**Calculated volume per atom, band gap and density for crystals of space group Pm**

We calculated volume per atom, band gap and density for 11 crystals of space group Pm with r2SCAN in the unnamed code, and the results are collected in the table below. Keep in mind that the mean atomic mass is taken from the formula rather than calculated.

```json
[
  {"crystal": "ZrC", "mean atomic mass (u)": 51.6, "volume per atom (Å³)": 13.60, "band gap (eV)": 0.00, "density (g/cm³)": 6.3},
  {"crystal": "Al", "mean atomic mass (u)": 27.0, "volume per atom (Å³)": 15.97, "band gap (eV)": 0.00, "density (g/cm³)": 2.8},
  {"crystal": "La3GaN4", "mean atomic mass (u)": 67.8, "volume per atom (Å³)": 19.01, "band gap (eV)": 0.86, "density (g/cm³)": 5.9},
  {"crystal": "La3AlN4", "mean atomic mass (u)": 62.5, "volume per atom (Å³)": 18.58, "band gap (eV)": 1.04, "density (g/cm³)": 5.6},
  {"crystal": "Ga4As3P", "mean atomic mass (u)": 66.8, "volume per atom (Å³)": 22.09, "band gap (eV)": 1.17, "density (g/cm³)": 5.0},
  {"crystal": "Ge2CN4", "mean atomic mass (u)": 30.5, "volume per atom (Å³)": 10.06, "band gap (eV)": 1.52, "density (g/cm³)": 5.0},
  {"crystal": "GeC2N4", "mean atomic mass (u)": 21.8, "volume per atom (Å³)": 7.91, "band gap (eV)": 2.25, "density (g/cm³)": 4.6},
  {"crystal": "Si5CN8", "mean atomic mass (u)": 18.9, "volume per atom (Å³)": 9.71, "band gap (eV)": 2.35, "density (g/cm³)": 3.2},
  {"crystal": "Si3C3N8", "mean atomic mass (u)": 16.6, "volume per atom (Å³)": 8.31, "band gap (eV)": 2.53, "density (g/cm³)": 3.3},
  {"crystal": "SiC5N8", "mean atomic mass (u)": 14.3, "volume per atom (Å³)": 6.80, "band gap (eV)": 3.32, "density (g/cm³)": 3.5},
  {"crystal": "Ge2SiN4", "mean atomic mass (u)": 32.8, "volume per atom (Å³)": 11.65, "band gap (eV)": 3.43, "density (g/cm³)": 4.7}
]
```

Sorting by mean atomic mass mostly sorts by volume per atom as well: crystals with a higher mean atomic mass generally show a larger volume per atom. The trend breaks for Ge2SiN4 and Al. With 32.8 u against 27.0 u, the mean atomic mass of Ge2SiN4 is higher, while its volume per atom of 11.65 Å³ is smaller than the 15.97 Å³ of Al. If we split the table, the 6 crystals that contain carbon come to 9.40 Å³ on average for volume per atom, and the remaining ones to 17.46 Å³.